Data brief: volume per atom, density and band gap of crystals of space group P3m1 that contain sulfur

This brief covers 8 crystals of space group P3m1 that contain sulfur. Their volume per atom, density and band gap were calculated with r2SCAN+D3(BJ), run in VASP 6.6.1. The mean atomic mass is not a calculated result but follows from the formula.

```
crystal     volume per atom (Å³)  density (g/cm³)  band gap (eV)  mean atomic mass (u)
Pt5Te3Se6S                21.852             9.44           0.00                   124
Hf4PtSe8S2                23.825             7.46           0.58                   107
Ta2ReSe4S2                21.374             8.01           0.00                   103
K4Ga4Se7S                 29.405             3.60           0.00                    64
Mo2SeS3                   18.472             5.50           0.80                    61
TiMoSe2S2                 19.776             5.12           0.00                    61
Al4Te2SeS                 27.068             3.64           1.26                    59
Al2Ga2Se3S                23.873             4.02           1.36                    58
```

On the whole, the band gap falls as the mean atomic mass rises. Hf4PtSe8S2 and TiMoSe2S2 run against this: Hf4PtSe8S2 has the higher mean atomic mass (107 u against 61 u), yet its band gap is larger, 0.58 eV against 0.00 eV.